Calculations with PET-OMAD-S in UPET 0.3.1 were performed for 8 crystals that contain ruthenium, and the resulting heat capacity at 300 K and linear thermal expansion coefficient at 300 K are collected in the table below.

| crystal | structure | isobaric heat capacity at 300 K (J/(K·mol of atoms)) | linear thermal expansion at 300 K (×10⁻⁶/K) |
|---|---|---|---|
| TaRuW2 | F-43m | 24 | 6.3 |
| RuTe2 | Pa-3 | 24 | 7.4 |
| Sc2CuRu | P4/mmm | 24 | 11.1 |
| Pd3Ru | Cu3Au type | 24 | 11.3 |
| RuMoSi | half-Heusler | 23 | 6.5 |
| IrRu | P-3m1 | 24 | 7.0 |
| RuSiO4 | I4_1md | 16 | 4.2 |
| LuRu2Sn | Heusler | 24 | 9.1 |

Pd3Ru is found to have the largest linear thermal expansion coefficient at 300 K in the table (11.3 ×10⁻⁶/K), while RuSiO4 has the smallest (4.2 ×10⁻⁶/K). As a rule, the crystals with the larger linear thermal expansion coefficient at 300 K are also those with the higher heat capacity at 300 K. RuMoSi and TaRuW2 run against this tendency. Although RuMoSi has the larger linear thermal expansion coefficient at 300 K (6.5 ×10⁻⁶/K, compared with 6.3 ×10⁻⁶/K for TaRuW2), its heat capacity at 300 K of 23 J/(K·mol of atoms) is lower than the 24 J/(K·mol of atoms) of TaRuW2.